Results for point defects in crystals that contain hafnium: change in volume per atom and density of states near the Fermi level

For 7 point defects in crystals that contain hafnium, the change in volume per atom and density of states near the Fermi level were calculated with PBEsol in the unnamed plane-wave code. The results are given in the following table.

| crystal | crystal structure | defect | change in volume (%) | DOS within 0.4 eV of the Fermi level (states/eV per atom) |
|---|---|---|---|---|
| ZrHfN2 | P-6m2 | Mo-doped, cell of 36 atoms | -1.1 | 0.3 |
| HfN | NiAs type | O-doped, cell of 48 atoms | 0.0 | 0.2 |
| Hf3TiN4 | C2/m | O-doped, cell of 48 atoms | 0.1 | 0.4 |
| HfCu2P2 | P-3m1 | Sc-doped, cell of 30 atoms | 0.1 | 0.1 |
| Hf2TiN3 | P2_1/m | C-doped, cell of 24 atoms | 0.6 | 0.3 |
| Zr4HfN4 | I4/m | Bi-doped, cell of 36 atoms | 1.6 | 0.4 |
| ZrHfV4 | F-43m | Na-doped, cell of 24 atoms | 2.9 | 1.5 |

Of the crystals in the table, Na-doped ZrHfV4 has the largest change in volume per atom, at 2.9 %, and Mo-doped ZrHfN2 has the smallest, at -1.1 %. A tendency is apparent: where the density of states near the Fermi level is higher, the change in volume per atom is usually larger as well. The tendency is not followed by Mo-doped ZrHfN2 and Sc-doped HfCu2P2. Here Mo-doped ZrHfN2 has the higher density of states near the Fermi level, 0.3 states/eV per atom compared with 0.1 states/eV per atom, while its change in volume per atom of -1.1 % is smaller than the value of 0.1 % for Sc-doped HfCu2P2.